Density, formation energy and density of states near the Fermi level across crystals that contain tantalum, as calculated

Each of the 8 crystals that contain tantalum in this table has its density, formation energy and density of states near the Fermi level from an LDA calculation run in VASP 6.6.1. Calculations of this kind do not show whether all of these crystals can be made. Some of them exist only on paper.

```
crystal    structure  density (g/cm³)  formation energy (eV/atom)  DOS within 0.2 eV of the Fermi level (states/eV per atom)
HfTa2N3          P-6           14.085                      -1.736                                                      0.225
HfTaPb2O6     P4/mmm           10.880                      -2.643                                                      0.351
ZrTa3Si4        Pmm2            9.743                      -0.361                                                      0.445
TaNbSi          P3m1            9.882                      -0.046                                                      0.491
K2TaBiS6      P4/mmm            4.384                      -0.670                                                      0.495
TaCoIrRu        Pmmm           16.543                      -0.409                                                      0.852
TaCuIr3W         R3m           19.063                      -0.002                                                      0.858
Ta5Nb           Cmmm           15.983                       0.001                                                      1.306
```

HfTa2N3 has the lowest density of states near the Fermi level in the set, 0.225 states/eV per atom, while that of Ta5Nb is the highest, at 1.306 states/eV per atom. Sorting the table by density of states near the Fermi level reveals a broad trend: crystals with a higher density of states near the Fermi level mostly have a higher formation energy too. One pair that goes against it is K2TaBiS6 and ZrTa3Si4. Although K2TaBiS6 has the higher density of states near the Fermi level, 0.495 states/eV per atom compared with 0.445 states/eV per atom, its formation energy of -0.670 eV/atom is lower than the -0.361 eV/atom of ZrTa3Si4.